# Fermi velocity and density of states near the Fermi level computed for crystals of space group P-6m2

I calculated the Fermi velocity and density of states near the Fermi level of 8 crystals of space group P-6m2 with r2SCAN, using GPAW, and the values are collected in the table below. Unlike the other columns, the mean atomic mass needs no calculation. The formula determines it.

```
crystal	mean atomic mass (u)	mean Fermi velocity (×10⁵ m/s)	DOS within 0.2 eV of the Fermi level (states/eV per atom)
NbCrN2	43.23	2.02	0.550
MnCo3	57.93	2.70	0.863
TiMoGe2	72.27	3.84	0.561
Cd2AsBr	94.91	4.05	0.179
Cr2SbTe	88.34	4.51	0.285
Cd2AsI	106.66	4.65	0.179
BaPdAs	106.22	4.99	0.553
NaAuHg	140.18	9.88	0.294
```

Where the mean atomic mass is higher, the Fermi velocity is mostly higher as well. I'd point out Cd2AsBr and Cr2SbTe as a counterexample. Cd2AsBr has a mean atomic mass of 94.91 u and Cr2SbTe one of 88.34 u, while their Fermi velocities are 4.05 ×10⁵ m/s and 4.51 ×10⁵ m/s, so the Fermi velocity of Cd2AsBr is lower. The spread in Fermi velocity is set by NaAuHg, at 9.88 ×10⁵ m/s, and NbCrN2, at 2.02 ×10⁵ m/s.